## Outward shift of the neighbours and gap between filled and empty levels in a set of point defects in crystals that contain hafnium

This table gathers calculated outward shift of the neighbours and gap between filled and empty levels for 12 point defects in crystals that contain hafnium. The calculations were done in VASP with r2SCAN+D3(BJ).

| crystal | crystal structure | defect | mean outward shift of neighbours (Å) | gap between filled and empty levels (eV) |
|---|---|---|---|---|
| ZrHf2Se3S3 | P3m1 | Hf vacancy (site 2 of 2), cell of 35 atoms | 0.230 | 0.75 |
| HfS2 | CdI2 type | Hf vacancy, cell of 26 atoms | 0.181 | 1.46 |
| Hf3TiS8 | P2/m | S vacancy (site 1 of 4), cell of 23 atoms | 0.087 | 0.00 |
| Hf2Sn2Se5S3 | Pm | S vacancy (site 2 of 3), cell of 23 atoms | 0.077 | 0.00 |
| Zr2HfS6 | P-3m1 | Zr-on-Hf antisite, cell of 36 atoms | 0.022 | 1.17 |
| ZrHf3S8 | C2/m | Zr-on-Hf antisite (site 1 of 2), cell of 24 atoms | 0.022 | 1.20 |
| HfO2 | CdI2 type | O vacancy, cell of 26 atoms | 0.012 | 1.15 |
| HfSnS4 | P3m1 | Hf-on-Sn antisite, cell of 24 atoms | −0.009 | 0.92 |
| HfSnSe3S | P3m1 | Se-on-Sn antisite, cell of 24 atoms | −0.010 | 0.66 |
| HfSn2SeS5 | P3m1 | S-on-Se antisite, cell of 36 atoms | −0.021 | 1.24 |
| Hf2SeS3 | P3m1 | S-on-Se antisite, cell of 24 atoms | −0.023 | 1.12 |
| HfPtS4 | C2/m | Hf vacancy, cell of 35 atoms | −0.380 | 0.62 |

The Hf vacancy in ZrHf2Se3S3 has the largest outward shift of the neighbours here, 0.230 Å, while the Hf vacancy in HfPtS4 has the smallest outward shift of the neighbours, −0.380 Å. For these crystals, the outward shift of the neighbours and the gap between filled and empty levels seem to vary independently of each other.